## Table of volume per atom, density and formation energy, crystals that contain niobium

This table holds calculated volume per atom, density and formation energy for 9 crystals that contain niobium. The calculations used PBE+D3(BJ) as implemented in VASP. The mean atomic mass is not a calculated result. It follows from the formula.

| crystal | structure | mean atomic mass (u) | volume per atom (Å³) | density (g/cm³) | formation energy (eV/atom) |
|---|---|---|---|---|---|
| TaNbV2Se10 | Cm | 83.2 | 27.274 | 5.068 | −0.3189 |
| Ta2Nb2Te3Se5 | P3m1 | 110.4 | 22.822 | 8.036 | −0.6352 |
| Nb3WTe4S4 | R3m | 91.8 | 21.588 | 7.059 | −0.7037 |
| Nb2TeSeS2 | P3m1 | 76.1 | 20.785 | 6.079 | −0.8836 |
| NbWSn2S8 | Pmm2 | 64.2 | 20.637 | 5.168 | −0.5076 |
| NbW2MoSe8 | P-6m2 | 99.0 | 20.117 | 8.174 | −0.6512 |
| ZrTiTaNbS8 | P2/m | 55.8 | 19.022 | 4.870 | −1.3211 |
| NbReSe2S2 | R3m | 83.5 | 18.561 | 7.473 | −0.6642 |
| NbSbF8 | C2/m | 36.7 | 14.778 | 4.120 | −2.5791 |

Of all entries, TaNbV2Se10 shows the largest volume per atom (27.274 Å³) and NbSbF8 the smallest volume per atom (14.778 Å³). In most cases, the formation energy is higher where the volume per atom is larger. Compare Nb3WTe4S4 and NbWSn2S8: volume per atom 21.588 Å³ against 20.637 Å³, formation energy −0.7037 eV/atom against −0.5076 eV/atom. Despite the larger volume per atom, Nb3WTe4S4 has the lower formation energy. Nb2TeSeS2 and NbW2MoSe8 also go against the tendency. The volume per atom of Nb2TeSeS2 is larger (20.785 Å³ vs. 20.117 Å³), but its formation energy (−0.8836 eV/atom) is lower than that of NbW2MoSe8 (−0.6512 eV/atom). Mean volume per atom: 23.039 Å³ for the 3 crystals that contain tantalum, 19.411 Å³ for the rest. Not all crystals here are known to be makeable. Some exist only as calculated structures.